## Results for platinum-doped crystals: distance to the site's neighbours and change in volume per atom

We calculate distance to the site's neighbours and change in volume per atom for 9 platinum-doped crystals with PBE, using the unnamed code, and list them below.

| crystal | crystal structure | defect | mean distance to neighbours (Å) | change in volume (%) |
|---|---|---|---|---|
| CuAu4 | R-3m | Pt-doped, cell of 35 atoms | 2.9150 | -0.533 |
| In2Au | antifluorite | Pt-doped, cell of 24 atoms | 2.8186 | -1.065 |
| AuIrMo6 | Pm-3 | Pt-doped, cell of 32 atoms | 2.7994 | -0.441 |
| NiPdSi2 | P2_1/m | Pt-doped, cell of 32 atoms | 2.6418 | 0.134 |
| Co3IrSi4 | R3 | Pt-doped, cell of 32 atoms | 2.6338 | 0.355 |
| FeNi2 | I4/mmm | Pt-doped, cell of 27 atoms | 2.5597 | 1.688 |
| Fe | bcc | Pt-doped, cell of 32 atoms | 2.5330 | 2.608 |
| GdPd2P2 | I4/mmm | Pt-doped, cell of 25 atoms | 2.4699 | 0.198 |
| FeRuBi2O6 | R3 | Pt-doped, cell of 40 atoms | 2.0633 | 0.742 |

As a rule, where the distance to the site's neighbours is larger, the change in volume per atom is smaller. Exceptions exist, among them Pt-doped FeNi2 and Pt-doped GdPd2P2. The distance to the site's neighbours of Pt-doped FeNi2 is larger (2.5597 Å versus 2.4699 Å), while its change in volume per atom is larger (1.688 % versus 0.198 %). At the top in change in volume per atom stands Pt-doped Fe with 2.608 %, at the bottom Pt-doped In2Au with -1.065 %. The mean change in volume per atom is 1.679 % for the 3 crystals that contain iron and -0.225 % for all others.